The table below lists the band gap, electron affinity and mean nearest-neighbour distance of 13 films with (110) faces that contain antimony, calculated with PBE in the unnamed code.

```
crystal	crystal structure	film	band gap (eV)	electron affinity (eV)	mean nearest-neighbour distance (Å)
In2SbP(110)	–	8 Å, Sb at the surface	0.64	3.63	2.605
Ga2SbAs(110)	–	9 Å, As at the surface	0.60	3.94	2.546
GaSb(110)	–	11 Å, Sb at the surface	0.43	4.06	2.676
Ga2SbP(110)	–	9 Å, P at the surface	0.38	4.32	2.473
Ga5Sb3As2(110)	–	11 Å, As at the surface	0.35	4.26	2.589
InSb(110)	zinc blende	7.0 Å	0.33	4.26	2.867
Ga5Bi2Sb3(110)	–	11 Å, Bi at the surface	0.31	3.79	2.686
In5Sb3P2(110)	–	12 Å, P at the surface	0.27	4.48	2.722
In3SbAs2(110)	–	13 Å, Sb at the surface	0.27	4.25	2.681
ZnCdSb4(110)	F222	4.6 Å	0.25	3.85	2.775
YPtSb(110)	half-Heusler	4.6 Å	0.18	3.30	2.699
Al2SbP(110)	–	8 Å, Sb at the surface	0.17	4.18	2.413
Sb4Te3Se3(110)	C2/m	3.5 Å	0.15	4.84	2.728
```

The electron affinity ranges from 3.30 eV for YPtSb(110) to 4.84 eV for Sb4Te3Se3(110). Here the band gap varies without clear regard to the electron affinity.